Computed formation energy, longitudinal speed of sound and shear modulus for crystals of four elements

Each row of the table is one of 9 crystals of four elements, and the columns give the formation energy, longitudinal speed of sound and shear modulus. These values were obtained by calculation with MACE-MPA-0 in MACE. These calculations do not settle whether all of the crystals can be made. Some of them have so far only been studied on paper.

| crystal | formation energy (eV/atom) | longitudinal speed of sound (km/s) | shear modulus (GPa) |
|---|---|---|---|
| CsSnPbBr5 (Fmmm) | -1.280 | 2.0 | 6.13 |
| ZrTi2Si3O12 (P1) | -3.062 | 3.5 | 11.24 |
| AlIn5As2P4 (Cm) | -0.290 | 4.8 | 27.95 |
| MgZn4CdO6 (P3m1) | -1.679 | 5.5 | 33.34 |
| Mn2CoCuGe2 (P-6m2) | -0.128 | 4.9 | 54.11 |
| TiTaNb2O8 (Pmmm) | -2.788 | 7.0 | 73.39 |
| HfSiSn2O8 (Pmmm) | -2.385 | 6.9 | 95.83 |
| SiGe2SnO8 (P-1) | -1.985 | 8.1 | 128.69 |
| NbCrMo2N4 (P-6m2) | -0.550 | 8.7 | 175.09 |

Knowing the longitudinal speed of sound of a crystal in this table tells you little about its formation energy. If we take only the crystals that contain oxygen, there are 5 of them, and their mean formation energy is -2.380 eV/atom. The remaining ones come to -0.562 eV/atom. The highest formation energy belongs to Mn2CoCuGe2 (-0.128 eV/atom), the lowest to ZrTi2Si3O12 (-3.062 eV/atom).